### Density of states near the Fermi level, bulk modulus and mean nearest-neighbour distance of crystals of two elements

Listed below are 7 crystals of two elements together with their density of states near the Fermi level, bulk modulus and mean nearest-neighbour distance. These quantities were computed at the optB88-vdW level, and CP2K was used for all calculations.

\begin{tabular}{lrrr}
\hline
crystal & DOS within 0.2 eV of the Fermi level (states/eV per atom) & bulk modulus (GPa) & mean nearest-neighbour distance (Å) \\
\hline
Ta3Ge (Pm-3n) & 1.138 & 183 & 2.666 \\
TiMo (Cmmm) & 1.136 & 180 & 2.655 \\
ScPd3 (Cu3Au type) & 0.711 & 154 & 2.831 \\
Hf2Pd (I4/mmm) & 0.640 & 139 & 2.887 \\
AuBi (NiAs type) & 0.426 & 74 & 2.942 \\
ZrN (rock salt) & 0.341 & 254 & 2.307 \\
ReO3 (ReO3 type) & 0.222 & 247 & 1.881 \\
\hline
\end{tabular}

On the whole, crystals with a higher bulk modulus are found to have a smaller mean nearest-neighbour distance. Contrary to this tendency, Ta3Ge has a higher bulk modulus than TiMo (183 GPa against 180 GPa), while its mean nearest-neighbour distance is larger (2.666 Å against 2.655 Å). The largest mean nearest-neighbour distance in the table is found for AuBi (2.942 Å), and the smallest for ReO3 (1.881 Å).